For 10 crystals that contain nitrogen, the table reports heat capacity at 300 K and linear thermal expansion coefficient at 300 K. All entries come from PET-OMAD-S calculations run in UPET.

```
crystal               isobaric heat capacity at 300 K (J/(K·mol of atoms))  linear thermal expansion at 300 K (×10⁻⁶/K)
Hf2NbC2N (I4mm)                                                         19                                         6.82
Ba2BrN (R-3m)                                                           24                                        14.33
GaB3N4 (P-43m)                                                          12                                         2.76
GaAlN2 (R3m)                                                            17                                         3.70
InAlN2 (Cm)                                                             18                                         3.39
TiNbN2 (P-6m2)                                                          19                                         7.62
GaAlN2 (P3m1)                                                           17                                         3.22
AlBN2 (Cm)                                                              13                                         3.60
In4SbN3 (P-43m)                                                         22                                         5.05
LiMgN (half-Heusler)                                                    19                                        13.33
```

Linear thermal expansion coefficient at 300 K and heat capacity at 300 K tend to rise together here: where the linear thermal expansion coefficient at 300 K is larger, the heat capacity at 300 K is usually higher too. TiNbN2 and In4SbN3 run against this tendency: TiNbN2 has the larger linear thermal expansion coefficient at 300 K of the two (7.62 ×10⁻⁶/K against 5.05 ×10⁻⁶/K), yet its heat capacity at 300 K is lower (19 J/(K·mol of atoms) against 22 J/(K·mol of atoms)). Ba2BrN has the largest linear thermal expansion coefficient at 300 K in the table, at 14.33 ×10⁻⁶/K, and GaB3N4 the smallest, at 2.76 ×10⁻⁶/K.